For 17 crystals that contain antimony, density and mean nearest-neighbour distance as calculated with PBEsol+D3(BJ) using GPAW.

| crystal | structure | density (g/cm³) | mean nearest-neighbour distance (Å) |
|---|---|---|---|
| BaMg2Sb2 | P-3m1 | 4.722 | 2.9613 |
| Sb2Te3 | R-3m | 7.010 | 2.9957 |
| Al2In2SbAsP2 | Pm | 4.549 | 2.4551 |
| AlGa2Sb3 | P3m1 | 5.282 | 2.6222 |
| GaSb | wurtzite | 5.768 | 2.6134 |
| GaAlSb2 | P-4m2 | 5.056 | 2.6258 |
| InAuSb2 | P-4m2 | 7.616 | 2.6633 |
| InSb | wurtzite | 5.915 | 2.7817 |
| Ga3SbPN | P3m1 | 5.389 | 2.2171 |
| Sb2Se3 | R-3m | 6.449 | 2.8044 |
| AlInSbP | Pmm2 | 4.688 | 2.4941 |
| AlGa2SbP4 | P-4m2 | 3.889 | 2.3950 |
| Ga3BiSbP | P3m1 | 6.103 | 2.5056 |
| Ag2AuSb | P-3m1 | 12.084 | 2.8277 |
| GaSbP2 | P-4m2 | 4.459 | 2.4331 |
| Pb2SbI | P3m1 | 7.297 | 3.0978 |
| Al3SbAsP | P3m1 | 3.656 | 2.4325 |

Pb2SbI tops the table in mean nearest-neighbour distance with 3.0978 Å, and Ga3SbPN comes last with 2.2171 Å. Mostly, a crystal with a larger mean nearest-neighbour distance also has a higher density. For BaMg2Sb2 the mean nearest-neighbour distance is larger than for Ga3BiSbP (2.9613 Å, 2.5056 Å), but the density is lower (4.722 g/cm³, 6.103 g/cm³). The same holds for Al2In2SbAsP2 against Ga3SbPN, where the mean nearest-neighbour distance is larger for Al2In2SbAsP2 (2.4551 Å against 2.2171 Å) while the density is lower (4.549 g/cm³ against 5.389 g/cm³). Mean nearest-neighbour distance hardly separates Sb2Se3 and Ag2AuSb (2.8044 Å, 2.8277 Å), but density does (6.449 g/cm³, 12.084 g/cm³).